The table lists the mean nearest-neighbour distance and basal-plane product of resistivity and mean free path of 8 crystals of space group R-3m that contain nitrogen, calculated with PBEsol in the unnamed plane-wave code.

\begin{tabular}{lrr}
\hline
crystal & mean nearest-neighbour distance (Å) & basal-plane product of resistivity and mean free path (×10⁻¹⁶ Ω m²) \\
\hline
Sr2N & 2.58 & 25.4 \\
Ca2N & 2.40 & 21.9 \\
Ba2N & 2.70 & 21.9 \\
Lu3N2 & 2.31 & 14.2 \\
YHfN2 & 2.29 & 12.2 \\
Al2PN & 2.22 & 11.2 \\
Ti2CN & 2.12 & 8.4 \\
W3N2 & 2.16 & 5.6 \\
\hline
\end{tabular}

Of all the entries, Ba2N has the largest mean nearest-neighbour distance, at 2.70 Å. The smallest is that of Ti2CN, at 2.12 Å. On the whole, the basal-plane product of resistivity and mean free path is larger where the mean nearest-neighbour distance is larger. Compare Ba2N with Sr2N: the mean nearest-neighbour distance is 2.70 Å and 2.58 Å respectively, so Ba2N has the larger mean nearest-neighbour distance, yet its basal-plane product of resistivity and mean free path is smaller (21.9 ×10⁻¹⁶ Ω m² against 25.4 ×10⁻¹⁶ Ω m²).